The following table contains calculated values of maximum atomic spin moment, work function and surface energy for 11 films that contain chromium. The calculations were carried out in Quantum ESPRESSO with PBEsol.

```
crystal          crystal structure    film  max. spin moment of an atom (μB)  work function (eV)  surface energy (J/m²)
TiCrSe2(11-20)               P-3m1   5.4 Å                              3.33                4.23                   0.86
CrPtSb2(10-10)               P-3m1  14.3 Å                              3.16                4.73                   0.83
Ti2CrN3(001)                  Immm   4.4 Å                              1.74                3.61                   3.02
CrF2(010)                   P2_1/c   9.3 Å                              3.07                4.29                   0.89
CrAl2FeGe2(001)              P-4m2  11.5 Å                              1.82                4.46                   1.54
CrFeAs2(010)                Pmc2_1  12.1 Å                              2.06                3.85                   1.98
CrCo2Pd3O6(010)               C2/m   8.5 Å                              2.01                4.55                   1.60
BaCr2As2(101)               I4/mmm   3.8 Å                              3.24                3.96                   1.05
CsCrCl3(010)                  C2/m  14.2 Å                              3.34                3.64                   0.16
NaCrSe2(11-20)                R-3m   5.6 Å                              2.90                4.01                   0.76
CrTe(10-10)              NiAs type   3.5 Å                              3.61                4.52                   0.54
```

- Of all crystals in the table, Ti2CrN3(001) has the highest surface energy, 3.02 J/m², while CsCrCl3(010) has the lowest surface energy, 0.16 J/m².
- A larger maximum atomic spin moment mostly goes with a lower surface energy in this table, but not in every case.
- Not all crystals follow the trend, as BaCr2As2(101) and NaCrSe2(11-20) show. The maximum atomic spin moment is larger for BaCr2As2(101) (3.24 μB versus 2.90 μB), but the surface energy of BaCr2As2(101), 1.05 J/m², is higher than that of NaCrSe2(11-20), 0.76 J/m².